This table holds substitution energy, maximum gap near the Fermi level, change in volume per atom and distance to the site's neighbours of 15 mercury-doped crystals. None of it is measured. I calculated everything with r2SCAN in the unnamed code.

| crystal | crystal structure | defect | substitution energy (eV) | max. gap near the Fermi level (eV) | change in volume (%) | mean distance to neighbours (Å) |
|---|---|---|---|---|---|---|
| Ga3InCu4O8 | P2/m | Hg-doped, cell of 32 atoms | 1.80 | 0.4 | 2.49 | 2.158 |
| Ga4CdO7 | C2/c | Hg-doped, cell of 24 atoms | 6.34 | 1.6 | 2.38 | 2.189 |
| AlGa2InO6 | R3 | Hg-doped, cell of 40 atoms | 9.62 | 2.1 | 3.08 | 2.230 |
| ZnMoO4 | P2/c | Hg-doped, cell of 24 atoms | 3.14 | 2.2 | 5.08 | 2.288 |
| TiZnO3 | R-3 | Hg-doped, cell of 40 atoms | 3.27 | 3.2 | 2.37 | 2.319 |
| SrAlGaS4 | P4/nbm | Hg-doped, cell of 28 atoms | 4.76 | 2.6 | 0.64 | 2.501 |
| Cu3AsS4 | Pmn2_1 | Hg-doped, cell of 32 atoms | 1.19 | 0.5 | 3.42 | 2.559 |
| InAgS2 | Fdd2 | Hg-doped, −1% biaxial strain in the (110) plane, cell of 32 atoms | 1.09 | 0.6 | 1.21 | 2.620 |
| AlAgS2 | P3m1 | Hg-doped, cell of 36 atoms | 4.08 | 1.8 | 2.18 | 2.658 |
| InS | Pnnm | Hg-doped, cell of 32 atoms | 2.00 | 1.4 | −2.86 | 2.690 |
| GaAlSb2 | I-42d | Hg-doped, cell of 40 atoms | 1.18 | 1.0 | 0.62 | 2.767 |
| AlAgTe2 | I-42d | Hg-doped, cell of 32 atoms | 1.67 | 1.5 | 0.99 | 2.814 |
| SrCl2 | fluorite | Hg-doped, cell of 48 atoms | 6.81 | 3.6 | 0.13 | 2.996 |
| ScTlS2 | P6_3/mmc | Hg-doped, cell of 32 atoms | 1.42 | 1.1 | −0.45 | 3.192 |
| SrTe | rock salt | Hg-doped, cell of 32 atoms | 4.88 | 1.0 | −1.13 | 3.237 |

The substitution energy is highest for Hg-doped AlGa2InO6, with 9.62 eV, and lowest for Hg-doped InAgS2, with 1.09 eV. Crystals with a higher substitution energy mostly have a larger maximum gap near the Fermi level too. Hg-doped Ga4CdO7 and Hg-doped TiZnO3 go against this. Hg-doped Ga4CdO7 has the higher substitution energy (6.34 eV against 3.27 eV), yet its maximum gap near the Fermi level is smaller: 1.6 eV against 3.2 eV. The tendency fails likewise for Hg-doped SrTe and Hg-doped ZnMoO4. Of the two, Hg-doped SrTe has the higher substitution energy (4.88 eV versus 3.14 eV), but its maximum gap near the Fermi level is smaller, at 1.0 eV versus 2.2 eV. I split the table: 3 crystals contain strontium, with a mean substitution energy of 5.48 eV. The rest have a mean of 3.07 eV. I treat the defects as neutral and take the pure elements as the source and sink of atoms.